**Mean nearest-neighbour distance and density of crystals of three elements: calculated values**

For 10 crystals of three elements, the mean nearest-neighbour distance and density were computed at the PET-OMat-S level with UPET 0.3.1. The values are given in the table.

```json
[
  {"crystal": "LaIr2As2", "structure": "P4/nmm", "mean nearest-neighbour distance (Å)": 2.65, "density (g/cm³)": 11.764},
  {"crystal": "ThPdSn", "structure": "half-Heusler", "mean nearest-neighbour distance (Å)": 2.94, "density (g/cm³)": 9.669},
  {"crystal": "PbSbO3", "structure": "cubic perovskite", "mean nearest-neighbour distance (Å)": 2.28, "density (g/cm³)": 8.384},
  {"crystal": "GePbC2", "structure": "P3m1", "mean nearest-neighbour distance (Å)": 2.02, "density (g/cm³)": 7.822},
  {"crystal": "CoNiH2", "structure": "P4/mmm", "mean nearest-neighbour distance (Å)": 1.84, "density (g/cm³)": 7.785},
  {"crystal": "Fe2MoB4", "structure": "Immm", "mean nearest-neighbour distance (Å)": 1.94, "density (g/cm³)": 7.176},
  {"crystal": "InBiSe2", "structure": "R-3m", "mean nearest-neighbour distance (Å)": 3.05, "density (g/cm³)": 6.776},
  {"crystal": "GaInO2", "structure": "R-3m", "mean nearest-neighbour distance (Å)": 2.10, "density (g/cm³)": 6.766},
  {"crystal": "Sc2InN3", "structure": "P3m1", "mean nearest-neighbour distance (Å)": 2.12, "density (g/cm³)": 4.517},
  {"crystal": "Na2CuO2", "structure": "Immm", "mean nearest-neighbour distance (Å)": 2.13, "density (g/cm³)": 3.476}
]
```

The highest density in the table was found for LaIr2As2, at 11.764 g/cm³, and the lowest for Na2CuO2, at 3.476 g/cm³. Within this set of crystals, the density showed no clear dependence on the mean nearest-neighbour distance.